The table below lists the formation energy and basal-plane lattice thermal conductivity at 300 K of 9 crystals of four elements, calculated with PBEsol in the unnamed code.

| crystal | structure | formation energy (eV/atom) | basal-plane lattice thermal conductivity at 300 K (W/(m K)) |
|---|---|---|---|
| AlGaBiAs | P3m1 | -0.0804 | 5.76 |
| Al2GaInSb4 | P3m1 | -0.0862 | 13.22 |
| Cu2AgSbSe4 | I-42m | -0.1222 | 1.77 |
| ZnCu2GeTe4 | I-4 | -0.1389 | 10.71 |
| Al2GaSbAs2 | P3m1 | -0.2555 | 24.81 |
| ZnCd3Te2Se2 | P3m1 | -0.4635 | 4.86 |
| MgCd3Te2Se2 | P3m1 | -0.5694 | 4.14 |
| MgZn3Se2S2 | P3m1 | -0.8845 | 13.11 |
| Zr2SiGeO8 | I-4 | -2.9035 | 11.87 |

The highest basal-plane lattice thermal conductivity at 300 K in the table belongs to Al2GaSbAs2 (24.81 W/(m K)), the lowest to Cu2AgSbSe4 (1.77 W/(m K)). Sorting the crystals by basal-plane lattice thermal conductivity at 300 K does not bring out any consistent trend in the formation energy. Averaged over the 4 crystals that contain selenium, the basal-plane lattice thermal conductivity at 300 K is 5.97 W/(m K). For the others, the average is 13.27 W/(m K).